# Surface energy and mean nearest-neighbour distance for a set of films that contain nitrogen

The values in the table come from SevenNet-l3i5 calculations in SevenNet and give the surface energy and mean nearest-neighbour distance of 11 films that contain nitrogen.

```
crystal        crystal structure    film  surface energy (J/m²)  mean nearest-neighbour distance (Å)
Na3PN2O6(010)               Imm2  10.5 Å                    0.2                                1.611
ZnSiN2(11-20)               P3m1   7.7 Å                    1.0                                1.784
GaAlN2(11-20)               P3m1   6.3 Å                    1.9                                1.858
AlN(110)               rock salt   5.7 Å                    2.9                                1.901
NbNO(010)                 P2_1/c   5.0 Å                    2.1                                1.928
Ga2PN(11-20)                P3m1   3.5 Å                    0.2                                1.952
WMoN(110)                 I4_1md   7.5 Å                    2.6                                2.020
MoN(11-20)               WC type   4.3 Å                    1.7                                2.079
HfN(001)               rock salt  13.5 Å                    1.4                                2.209
ZrN(001)               rock salt  13.7 Å                    1.2                                2.244
YScN2(110)                P4/mmm  16.5 Å                    0.8                                2.308
```

The mean nearest-neighbour distance hardly separates NbNO(010) (1.928 Å) from Ga2PN(11-20) (1.952 Å), yet their surface energy does: 2.1 J/m² against 0.2 J/m². Across the table, the mean nearest-neighbour distance gives no clear indication of the surface energy.